Calculated band gaps for crystals that contain oxygen

Using VASP with TPSS, the band gaps of 14 crystals that contain oxygen were calculated, and they are listed in the following table. The calculations used crystal structures that had been relaxed beforehand with PBE. The mean atomic mass in the table is not a calculated result but follows directly from the formula.

| crystal | mean atomic mass (u) | band gap (eV) |
|---|---|---|
| HfSnPb2O6 (Pmm2) | 80.76 | 2.369 |
| Ag5HgSbO6 (P-31c) | 73.67 | 0.000 |
| NbInPb2O6 (Amm2) | 71.81 | 2.803 |
| NiBiO3 (P4mm) | 63.13 | 0.000 |
| Ba2NbInO6 (Amm2) | 57.84 | 1.863 |
| MgHf2O5 (Cmcm) | 57.66 | 5.015 |
| Sr2ZrHfO6 (P4/m) | 54.09 | 3.538 |
| Sr2TiTaO6 (P4/mmm) | 50.01 | 0.000 |
| MgZnW2O8 (P2) | 48.78 | 3.034 |
| TiIrRu2O8 (P2/m) | 47.52 | 0.000 |
| GaInO3 (R32) | 46.51 | 1.468 |
| Na5In3O4 (Pmm2) | 43.62 | 0.000 |
| HfZn2SiO6 (R3) | 43.33 | 3.320 |
| Li2NbBiO6 (R3) | 41.18 | 1.553 |

Comparing the band gap with the mean atomic mass across the table reveals no clear pattern. Grouping the crystals shows that the 4 which contain hafnium reach a mean band gap of 3.560 eV, against 1.072 eV for the others.